VASP 6.6.1 calculations at the MVS level were carried out for 11 crystals of four elements, and the resulting minimum direct gap, effective electron mass and effective hole mass are tabulated below. The geometries used here had been relaxed with r2SCAN.

\begin{tabular}{lrrrr}
\hline
crystal & structure & minimum direct gap (eV) & electron mass (mₑ) & hole mass (mₑ) \\
\hline
CaAlNO & Pmc2\_1 & 3.13 & 0.40 & 1.2 \\
AlCdNO & Pmc2\_1 & 2.20 & 0.25 & 1.1 \\
Si2GeSn3N8 & Cm & 2.01 & 0.29 & 0.7 \\
Al2Cu2TeS3 & C2 & 1.87 & 0.32 & 0.6 \\
GaAg2BiS4 & I-42m & 1.48 & 0.65 & 0.6 \\
Ga2CuAsS2 & I-4m2 & 0.92 & 0.20 & 0.5 \\
ZnBiAsSe & R3m & 0.94 & 0.44 & 0.4 \\
Al2BAsP2 & P3m1 & 1.15 & 0.20 & 0.3 \\
GaTlCu2S4 & I-42m & 0.30 & 0.10 & 0.3 \\
AlHgAsSe & R3m & 1.69 & 0.14 & 0.3 \\
ZnInAsSe & R3m & 1.52 & 0.14 & 0.2 \\
\hline
\end{tabular}

Of all entries, the minimum direct gap is largest for CaAlNO (3.13 eV) and smallest for GaTlCu2S4 (0.30 eV). The effective hole mass is mostly larger where the minimum direct gap is larger.

An exception is formed by ZnInAsSe and Ga2CuAsS2: the minimum direct gap of ZnInAsSe (1.52 eV) is larger than that of Ga2CuAsS2 (0.92 eV), yet its effective hole mass (0.2 mₑ) is smaller than that of Ga2CuAsS2 (0.5 mₑ). For AlHgAsSe relative to GaAg2BiS4, too, the tendency is not observed. With 1.69 eV against 1.48 eV, the minimum direct gap of AlHgAsSe is larger, whereas its effective hole mass of 0.3 mₑ is smaller than the value of 0.6 mₑ found for GaAg2BiS4. Averaged over the 3 crystals that contain nitrogen, the minimum direct gap is 2.45 eV. For the other crystals the average is 1.23 eV.